## Band gap, volume per atom and density of crystals that contain sodium

The band gap, volume per atom and density given here for 9 crystals that contain sodium come from PBE calculations in GPAW. Calculations with PBE usually overestimate volumes slightly and therefore underestimate densities slightly. Calculations of this kind do not show whether all of these crystals can be made. Some exist only on paper.

| crystal | structure | band gap (eV) | volume per atom (Å³) | density (g/cm³) |
|---|---|---|---|---|
| K2NaScF6 | Fm-3m | 6.777 | 15.89 | 2.72 |
| Na2Ga2SeS3 | Pm | 0.000 | 22.75 | 3.29 |
| NaI | rock salt | 3.588 | 34.82 | 3.57 |
| Na2LaLuS4 | C2/m | 2.410 | 23.98 | 4.23 |
| NaAgBi2P4Se12 | P1 | 1.709 | 28.17 | 4.78 |
| KNaPd4O6 | R3m | 0.200 | 16.43 | 4.92 |
| NaNbO2 | P3m1 | 0.000 | 11.63 | 5.28 |
| NaAuCl2 | P4/mmm | 0.000 | 22.37 | 5.40 |
| NaBi | P4/mmm | 0.000 | 29.05 | 6.63 |

Crystals with a larger band gap mostly have a lower density. Against this, NaAgBi2P4Se12 has a larger band gap than Na2Ga2SeS3 (1.709 eV against 0.000 eV) but a higher density (4.78 g/cm³ against 3.29 g/cm³). The density ranges from 2.72 g/cm³ for K2NaScF6 to 6.63 g/cm³ for NaBi.